# Point defects in crystals that contain indium: distance to the site's neighbours and change in volume per atom

8 point defects in crystals that contain indium listed. Their distance to the site's neighbours and change in volume per atom were calculated with r2SCAN+D3(BJ), run in VASP.

```
crystal      crystal structure                      defect  mean distance to neighbours (Å)  change in volume (%)
In8Se7S                     Pm                    6.25% Cd                             2.67                 −0.54
In3Te4                    R-3m  Sn-doped, cell of 28 atoms                             3.06                  0.65
Ga2In2TeSe3               P3m1                    8.33% Cl                             2.70                 −0.01
GaInSe2                   P3m1                    8.33% Sn                             2.73                  1.31
In4Se3S                   P3m1                    16.7% Br                             2.92                 −0.07
GaInTeSe                   R3m  As-doped, cell of 28 atoms                             2.43                 −2.30
AlIn5Sb6                    Cm                      20% Cd                             2.79                 −0.76
In2O3                     Pbcn                    12.5% Ga                             2.04                 −3.27
```

Crystals with a larger change in volume per atom mostly have a larger distance to the site's neighbours too. Not without exceptions. Not all pairs follow. For Ga2In2TeSe3 with 8.33% Cl, change in volume per atom is −0.01 % and distance to the site's neighbours is 2.70 Å. For AlIn5Sb6 with 20% Cd, change in volume per atom is −0.76 % and distance to the site's neighbours is 2.79 Å. So the larger change in volume per atom comes with the smaller distance to the site's neighbours here. Change in volume per atom runs from −3.27 % for In2O3 with 12.5% Ga up to 1.31 % for GaInSe2 with 8.33% Sn.